## Mean nearest-neighbour distance, density and formation energy of crystals that contain hafnium

The following table holds calculated mean nearest-neighbour distance, density and formation energy for 7 crystals that contain hafnium. We run all calculations with SevenNet-l3i5 in SevenNet 0.13.0.

```
crystal     structure  mean nearest-neighbour distance (Å)  density (g/cm³)  formation energy (eV/atom)
Hf2GeO6          C222                               1.8373             4.36                       -2.74
HfZn2SiO6          R3                               1.8927             6.83                       -2.31
HfGe3O8          P2/m                               1.9376             6.93                       -2.05
ZrHfTiN3         P3m1                               2.2100             8.86                       -1.73
HfTi3CN3         P4mm                               2.1202             7.51                       -1.58
HfZn2AuPd4       R-3m                               2.7040            11.99                       -0.56
HfTaNbSi3        I4mm                               2.5802             8.33                       -0.37
```

Crystals with a larger mean nearest-neighbour distance mostly have a higher density as well. The tendency does not hold for HfTaNbSi3 and ZrHfTiN3. With 2.5802 Å against 2.2100 Å, HfTaNbSi3 has the larger mean nearest-neighbour distance, yet its density (8.33 g/cm³) is lower than that of ZrHfTiN3 (8.86 g/cm³). Of all crystals in the table, HfZn2AuPd4 has the largest mean nearest-neighbour distance (2.7040 Å) and Hf2GeO6 the smallest (1.8373 Å).